# Table of density and band gap for crystals that contain copper

This entry recorded the density and band gap of 11 crystals that contain copper. All values were calculated at the PBEsol+U level with Quantum ESPRESSO 7.5.

\begin{tabular}{lrr}
\hline
crystal & density (g/cm³) & band gap (eV) \\
\hline
AlIn2Cu3O6 (P-3m1) & 6.065 & 1.0 \\
InCuSe2 (P6\_3/mmc) & 5.321 & 0.3 \\
GaCuO2 (R-3m) & 6.207 & 1.3 \\
CuI (zinc blende) & 5.867 & 1.7 \\
GaIn2Cu3O6 (P-3m1) & 6.361 & 0.8 \\
ScCuSe2 (I-42d) & 4.635 & 1.5 \\
CuScO2 (R-3m) & 4.608 & 2.8 \\
InCuO2 (R-3m) & 6.369 & 0.7 \\
Al3CuAs2Se2 (P-4m2) & 4.218 & 1.2 \\
TlCuSe2 (I-42d) & 7.000 & 0.0 \\
InCuO2 (P6\_3/mmc) & 6.374 & 0.6 \\
\hline
\end{tabular}

Crystals with a higher density tended to have a smaller band gap. An exception was GaCuO2: its density of 6.207 g/cm³ was higher than the 5.321 g/cm³ of InCuSe2, yet its band gap, 1.3 eV, was larger than that of InCuSe2, 0.3 eV.